For 12 point defects in crystals that contain germanium we have calculated the change in volume per atom and distance to the site's neighbours with PET-OMat-S+D3(BJ), using UPET 0.3.1, and the results are collected in the following table.

```
crystal,crystal structure,defect,change in volume (%),mean distance to neighbours (Å)
GaGeTe,R-3m,12.5% As,-2.5,2.4607
Ru4Si3Ge,R3,"Co-doped, cell of 32 atoms",-0.9,2.6566
BaGeF6,R-3m,"Al-doped, +1.6% biaxial strain in the (0001) plane, cell of 32 atoms",-0.5,1.8332
SiGe7,P3m1,"As-doped, cell of 72 atoms",0.1,2.4878
Si3GeO8,Immm,"Al-doped, cell of 48 atoms",0.1,1.8719
Co4Si3Ge,R3,"Ni-doped, cell of 32 atoms",0.2,2.5437
ZnIn2GeO6,R-3,"Ga-doped, cell of 40 atoms",1.1,1.9986
Ge,P6_3/mmc,3.12% In,1.5,2.5774
Mg2Ge,antifluorite,"In-doped, cell of 24 atoms",1.6,2.7982
ZnGeN2,R3m,"Au-doped, cell of 28 atoms",2.0,2.1922
SiGeN2O,Cc,25% Ga,3.5,1.8783
Zr3GeO8,Cmmm,"Cl-doped, cell of 24 atoms",4.0,2.4980
```

The change in volume per atom spans a range from -2.5 % for GaGeTe with 12.5% As up to 4.0 % for Cl-doped Zr3GeO8. For the crystals at hand, the change in volume per atom does not follow the distance to the site's neighbours in any recognisable way.